**Point defects in crystals that contain germanium, maximum gap near the Fermi level and outward shift of the neighbours**

Listed below are the maximum gap near the Fermi level and outward shift of the neighbours of 13 point defects in crystals that contain germanium, as calculated with PBEsol in GPAW 26.7.0.

```
crystal      crystal structure                                                                 defect  max. gap near the Fermi level (eV)  mean outward shift of neighbours (Å)
SiGeO4                 P-42_1m                                    Ge-on-Si antisite, cell of 24 atoms                                 2.8                                  0.07
SiGe3                     C2/m            Si-on-Ge antisite (next to 2 Ge and 2 Si), cell of 32 atoms                                 0.3                                 −0.04
Si3Ge3N8                   P-6                    N vacancy (next to 1 Ge and 2 Si), cell of 27 atoms                                 0.6                                 −0.12
GeSnO4                    Cmmm                                           Sn vacancy, cell of 23 atoms                                 0.9                                  0.04
SiGe4                     C2/m                                    Ge-on-Si antisite, cell of 30 atoms                                 0.3                                  0.04
ScGeBiTe4                    –                             Bi-on-Sc antisite, sheet, cell of 28 atoms                                 0.9                                  0.16
GeBi2Te4                     –                     Te vacancy (next to 3 Bi), sheet, cell of 27 atoms                                 0.3                                 −0.10
GeC                        R3m                              C vacancy (site 5 of 5), cell of 29 atoms                                 0.5                                 −0.08
ZnGeP2                   I-42d                                           Zn vacancy, cell of 31 atoms                                 1.0                                 −0.21
GeSn2Se6                     –                                    Sn vacancy, sheet, cell of 26 atoms                                 0.4                                  0.23
Ge2SeS                       –                      Ge vacancy (5-fold site), sheet, cell of 35 atoms                                 1.0                                  0.05
GeSnSe4                    I-4  Sn vacancy, +0.8% biaxial strain in the (001) plane, cell of 29 atoms                                 0.7                                 −0.54
GeSb2Te2Se2                  –              Ge-on-Se antisite (next to 3 Sb), sheet, cell of 28 atoms                                 0.5                                 −0.13
```

If you sort the crystals by outward shift of the neighbours, the maximum gap near the Fermi level does not rise or fall in any clear pattern.